Each row of the table is one of 6 crystals of space group Amm2, and the columns give the lattice parameter c, density and lattice parameter b. These values were obtained by calculation with mBEEF in VASP 6.6.1.

```
crystal	c (Å)	density (g/cm³)	b (Å)
PtRu2W	7.72	17.05	7.6988
Hf3Nb3B4	8.89	10.75	8.9285
Zr2TiTaN2	7.05	8.53	7.6792
Zr2HfTiN2	7.23	8.19	7.6487
Zr2TiMoN2	6.92	7.05	7.6106
Zr2TiNbN2	7.09	6.79	7.6430
```

Of all the crystals listed, PtRu2W has the highest density and Zr2TiNbN2 the lowest density, with 17.05 g/cm³ and 6.79 g/cm³. There is a tendency here, though not a strict law. A higher density generally goes with a larger lattice parameter b. The trend breaks for PtRu2W and Hf3Nb3B4: PtRu2W has a higher density (17.05 g/cm³, against 10.75 g/cm³ for Hf3Nb3B4), but the lattice parameter b of PtRu2W is smaller, at 7.6988 Å against 8.9285 Å.